# Table of maximum atomic spin moments for crystals that contain niobium

For 10 crystals that contain niobium, we calculated the maximum atomic spin moments with PBE, running CP2K. Here is what came out. All geometries come from an earlier relaxation with PBEsol. Unlike the other columns, the mean atomic mass comes straight from the formula rather than from the calculations.

```
crystal    structure  max. spin moment of an atom (μB)  mean atomic mass (u)
Nb3NiSe6      P6_322                              0.72                 81.12
NbMnGe         P-62m                              2.37                 73.49
HfNbMo2O8         P2                              0.00                 49.27
TaNbVO6         C2/m                              2.18                 46.75
Sr2NbRuO6     P4/mmm                              0.00                 46.52
NbCrSiC          R3m                              1.80                 46.25
TaNbCr2O8       Imm2                              2.96                 42.15
TiNbCrN3        P3m1                              2.61                 39.13
NbVO4           Cmmm                              1.80                 34.64
TiNbO4        P2_1/c                              0.29                 34.13
```

Put side by side, the maximum atomic spin moment and mean atomic mass values show no clear pattern. Splitting the table, we find a mean maximum atomic spin moment of 2.46 μB for the 3 crystals that contain chromium and 1.05 μB for the others.